Density, formation energy and volume per atom of crystals that contain ruthenium

This exercise uses 19 crystals that contain ruthenium. Their density, formation energy and volume per atom come from calculations with PBEsol in VASP.

```
crystal     structure  density (g/cm³)  formation energy (eV/atom)  volume per atom (Å³)
K3Ru2Br10O     I4/mmm             4.06                      -1.022                  29.0
Ru3OsSb8         C2/m             9.64                      -0.208                  21.1
LaCeRu4         F-43m            10.65                      -0.145                  17.7
Sc2TiRu3        P-3m1             8.01                      -0.575                  15.2
NbPtRu2       Heusler            13.68                       0.007                  14.9
IrRu3Ge4           R3            11.42                      -0.281                  14.3
PtRu7           P-6m2            13.84                       0.004                  13.5
RuGe        CsCl type            10.69                      -0.296                  13.5
Ni3RuSi8         Cmmm             5.16                      -0.452                  13.5
Sr2NbRuO6      P4/mbm             6.23                      -2.530                  12.4
KLaTiRuO6      P4/mmm             5.92                      -2.502                  11.9
RuO2         I4_1/amd             6.22                      -0.945                  11.8
MnNi5PtRu        Immm            11.39                      -0.002                  11.8
Ti2TaRuO8        Immm             6.52                      -2.593                  10.7
Co6PtRuC2      P4/mmm            10.78                       0.211                  10.4
TaRuO4         P2_1/c             9.52                      -1.898                  10.1
NbRu4MoC6       P-6m2             9.24                       0.284                  10.0
VRuN2             P-6             7.77                      -0.393                   9.6
IrRuO4         P2_1/c            10.42                      -0.977                   9.5
```

NbRu4MoC6 has the highest formation energy in the table, 0.284 eV/atom. The lowest formation energy belongs to Ti2TaRuO8, with -2.593 eV/atom. As a rule, the formation energy is higher in the crystals whose density is higher. The rule is not strict. The trend fails for IrRu3Ge4 and NbRu4MoC6. Their density values are 11.42 g/cm³ and 9.24 g/cm³. Their formation energy values are -0.281 eV/atom and 0.284 eV/atom. The formation energy of IrRu3Ge4 is lower, although its density is higher. Now group the crystals. Those that contain oxygen number 7. Their formation energy averages -1.781 eV/atom, against -0.154 eV/atom for the others. Ru3OsSb8 and TaRuO4 are almost alike in density, with 9.64 g/cm³ and 9.52 g/cm³. In formation energy they are clearly apart, with -0.208 eV/atom and -1.898 eV/atom.